# Minimum direct gap, density and volume per atom of crystals of space group Pmm2

Here you find calculated minimum direct gap, density and volume per atom for 8 crystals of space group Pmm2. The method is r2SCAN, and the program is VASP.

```
crystal     minimum direct gap (eV)  density (g/cm³)  volume per atom (Å³)
NbPb2BiO6                       2.0              8.0                  16.9
Pb8Se5S3                        0.6              7.8                  28.4
ZrTi2Pb3O9                      2.7              7.8                  13.6
Ba2TaBiO6                       2.7              7.1                  17.7
ZrTiGe2O6                       2.5              4.8                  13.3
GaBAsP                          0.7              4.6                  16.8
Si4Ge3Sn                        0.6              4.1                  22.7
NaZr2AlO6                       2.9              4.1                  13.3
```

As a rule, a larger minimum direct gap comes with a smaller volume per atom. There may be exceptions. Not all crystals follow it. Ba2TaBiO6 has a larger minimum direct gap than GaBAsP, 2.7 eV versus 0.7 eV. Its volume per atom, however, is larger: 17.7 Å³ versus 16.8 Å³. Group the crystals by whether they contain oxygen. The 5 that do have a mean volume per atom of 15.0 Å³. Those that do not have a mean of 22.6 Å³.